Computed work function and density of states near the Fermi level of films with (001) faces

The table below lists the work function and density of states near the Fermi level of 20 films with (001) faces, calculated with r2SCAN in GPAW 26.7.0. Before these calculations, the structures had been relaxed with PBEsol.

| crystal | crystal structure | film | work function (eV) | DOS within 0.2 eV of the Fermi level (states/eV per atom) |
|---|---|---|---|---|
| Au5Pd3Pt2(001) | – | 12 Å, Pt at the surface | 5.536 | 0.739 |
| Co2P(001) | Pnma | 13.1 Å | 4.902 | 1.127 |
| AlPt(001) | – | 7 Å, Al at the surface | 4.560 | 0.292 |
| TiAu4(001) | I4/m | 7.9 Å | 4.525 | 0.575 |
| TiSi2(001) | Cmcm | 5.3 Å | 4.477 | 0.463 |
| Co(001) | – | 14 Å, Co at the surface | 4.414 | 0.649 |
| Si(001) | I4_1/amd | 16.5 Å | 4.383 | 0.340 |
| Al2Cu3(001) | – | 8 Å, Al at the surface | 4.371 | 0.319 |
| ZrGe(001) | rock salt | 21.6 Å | 4.311 | 0.177 |
| TaSi2(001) | I4/mmm | 8.2 Å | 4.165 | 0.361 |
| YP(001) | rock salt | 22.4 Å | 4.149 | 0.061 |
| MoSi(001) | P2_13 | 9.7 Å | 4.106 | 0.666 |
| W2Mo(001) | – | 14 Å, W at the surface | 4.086 | 0.735 |
| Hf3W2C5(001) | – | 12 Å, W at the surface | 3.927 | 0.501 |
| Ta3Nb2C5(001) | – | 11 Å, Nb at the surface | 3.542 | 0.315 |
| Li(001) | fcc | 17.2 Å | 3.146 | 0.469 |
| ScS(001) | rock salt | 12.9 Å | 2.698 | 0.492 |
| YSe(001) | rock salt | 14.2 Å | 2.618 | 0.410 |
| BaSi(001) | – | 10 Å, Ba at the surface | 2.473 | 0.606 |
| YS(001) | – | 11 Å, Y at the surface | 2.233 | 0.494 |

I don't see a clear connection between the work function and the density of states near the Fermi level in these results. Compare YP(001) and MoSi(001). Their work functions are 4.149 eV and 4.106 eV, nearly equal, but their densities of states near the Fermi level are 0.061 states/eV per atom and 0.666 states/eV per atom.